### Minimum direct gap, maximum zone-centre phonon frequency without LO shift and volume per atom of crystals that contain carbon

Listed below are the minimum direct gap, maximum zone-centre phonon frequency without LO shift and volume per atom of 11 crystals that contain carbon. The values were calculated with the unnamed code at the HSE06 level.

| crystal | minimum direct gap (eV) | max. phonon at Γ, no LO shift (cm⁻¹) | volume per atom (Å³) |
|---|---|---|---|
| CuBC4N4 (P-43m) | 4.951 | 2369 | 16.070 |
| MgC2 (C2/m) | 4.829 | 1982 | 12.097 |
| YGaCO (P6_3mc) | 3.523 | 669 | 13.602 |
| Ca3MgC4N8 (R-3m) | 5.246 | 2118 | 13.602 |
| SiC (P6_3mc) | 4.125 | 970 | 10.280 |
| SrC2 (C2/m) | 3.994 | 1953 | 19.340 |
| Ga4C3 (R-3m) | 2.131 | 702 | 12.326 |
| Si6GeC5 (P31m) | 2.266 | 828 | 11.698 |
| CdCN2 (R-3m) | 3.675 | 2056 | 13.329 |
| Al4C3 (R-3m) | 2.898 | 890 | 11.416 |
| MgSn3C4N8 (R-3m) | 2.744 | 1965 | 14.864 |

The highest maximum zone-centre phonon frequency without LO shift is found for CuBC4N4 (2369 cm⁻¹), the lowest for YGaCO (669 cm⁻¹). As a general tendency, crystals whose minimum direct gap is larger also have a higher maximum zone-centre phonon frequency without LO shift. An exception is provided by YGaCO and Si6GeC5: YGaCO has the larger minimum direct gap (3.523 eV against 2.266 eV), yet its maximum zone-centre phonon frequency without LO shift is lower (669 cm⁻¹ against 828 cm⁻¹). A further exception was found for SiC and CdCN2. The larger minimum direct gap was obtained for SiC (4.125 eV against 3.675 eV), yet its maximum zone-centre phonon frequency without LO shift (970 cm⁻¹) is lower than that of CdCN2 (2056 cm⁻¹).